### Results for crystals that contain oxygen: band gaps

For 12 crystals that contain oxygen, the table shows the band gaps. These were obtained from PBE calculations in CP2K 2026.2. These calculations start from structures relaxed with r2SCAN+rVV10. The mean atomic mass is not a result of the calculations. It follows from the formula.

| crystal | structure | band gap (eV) | mean atomic mass (u) |
|---|---|---|---|
| TaPb2BiO6 | Pmm2 | 1.264 | 90 |
| CdPbO2 | P4mm | 0.184 | 88 |
| MgCd2Pb3O6 | Imm2 | 0.335 | 81 |
| MgCdPb2O4 | I4mm | 0.343 | 77 |
| Mg5CdPb6O12 | I4mm | 1.177 | 70 |
| Sr2TaBiO6 | Pmm2 | 1.670 | 66 |
| HfTa2GeO8 | Pmm2 | 0.791 | 62 |
| Ca2TaBiO6 | Pmm2 | 1.432 | 57 |
| HfGeSn2O8 | Pmm2 | 0.937 | 51 |
| HfNb2GeO8 | Pmm2 | 0.000 | 47 |
| HfSi2GeO8 | Pmm2 | 3.164 | 36 |
| CrClO | Pmmn | 0.843 | 34 |

Of all crystals in the table, HfSi2GeO8 has the largest band gap, at 3.164 eV. The smallest band gap belongs to HfNb2GeO8, at 0.000 eV. Knowing the band gap of a crystal here says little about its mean atomic mass. If only the 4 crystals that contain cadmium are counted, the mean band gap is 0.510 eV. The other crystals give a mean of 1.263 eV.